## Computed formation energy, shear modulus and elastic constant C44 of crystals of two elements

Below are the formation energy, shear modulus and elastic constant C44 of 14 crystals of two elements. Every value was computed with PET-OMat-S using UPET.

| crystal | structure | formation energy (eV/atom) | shear modulus (GPa) | C44 (GPa) |
|---|---|---|---|---|
| FeAg3 | Cu3Au type | 0.34 | 16 | 34.21 |
| Al7Cd | P4/mmm | 0.07 | 18 | 16.93 |
| Ta2Ni | I4/mcm | -0.24 | 71 | 71.89 |
| Cu3Ru | P4/mmm | 0.18 | 53 | 90.01 |
| Co2Cu | CdI2 type | 0.08 | 78 | 64.66 |
| Au4W | I4/m | 0.39 | 18 | 32.52 |
| ZrZn3 | Cu3Au type | -0.26 | 38 | 67.78 |
| W5Ge3 | P6_3/mcm | 0.33 | 59 | 47.69 |
| NiPd | I4_1/amd | 0.03 | 55 | 80.78 |
| FeRu3 | P6_3/mmc | 0.06 | 161 | 145.68 |
| PdSe2 | Pa-3 | -0.27 | 12 | 16.98 |
| In2S3 | R-3c | -0.53 | 22 | 16.40 |
| Al7Ni | P-6m2 | -0.08 | 11 | 1.74 |
| LaY2 | P-6m2 | 0.03 | 16 | 15.50 |

- Of all the entries, FeRu3 comes out with the highest elastic constant C44 (145.68 GPa) and Al7Ni with the lowest elastic constant C44 (1.74 GPa).
- Broadly speaking, crystals whose elastic constant C44 is higher mostly have a higher shear modulus too.
- One exception is Cu3Ru against Co2Cu: Cu3Ru has the higher elastic constant C44 (90.01 GPa against 64.66 GPa), yet its shear modulus is lower, at 53 GPa compared with 78 GPa.